Each row of the table is one of 10 crystals of space group Im-3m, with its electron mean free path at 300 K, lattice parameter a and density of states near the Fermi level as obtained from r2SCAN calculations in the unnamed plane-wave code.

| crystal | electron mean free path at 300 K (nm) | a (Å) | DOS within 0.2 eV of the Fermi level (states/eV per atom) |
|---|---|---|---|
| Nb3W5 | 22 | 6.4227 | 0.4 |
| Ta3W5 | 22 | 6.4178 | 0.5 |
| Ta3Mo5 | 19 | 6.3998 | 0.5 |
| V3W5 | 18 | 6.1899 | 0.6 |
| V7Pt | 6 | 5.9768 | 0.9 |
| Ti3W5 | 3 | 6.3235 | 1.3 |
| V7Rh | 3 | 5.9519 | 1.2 |
| Ti3Mo5 | 3 | 6.2955 | 1.3 |
| V7Ru | 2 | 5.9517 | 1.4 |
| V7Cu | 2 | 5.9207 | 1.3 |

If only the 4 crystals that contain tungsten are considered, the mean electron mean free path at 300 K is 16 nm. The remaining crystals give a mean of 6 nm. As a general tendency, the density of states near the Fermi level and the electron mean free path at 300 K move in opposite directions: crystals whose density of states near the Fermi level is higher usually have a shorter electron mean free path at 300 K.